We calculated the band gap and lattice parameter a of 7 crystals of space group Fm-3m that contain antimony with PBE, using the unnamed code, and the results are listed below.

```
crystal    band gap (eV)   a (Å)
Ni3Sb                0.0  5.9357
ScHg2SbO6            0.0  8.0923
ScZn2SbO6            0.0  7.9688
ScCd2SbO6            0.0  8.0336
Ba2ScSbO6            3.2  8.2899
Ba2LuSbO6            3.3  8.4417
SbF3                 3.4  5.6972
```

Knowing the band gap of one of these crystals tells you little about its lattice parameter a. Crystals that contain scandium (4 of them) have a mean lattice parameter a of 8.0961 Å, whereas the other crystals average 6.6915 Å. Among these crystals, Ba2LuSbO6 has the largest lattice parameter a (8.4417 Å) and SbF3 the smallest (5.6972 Å).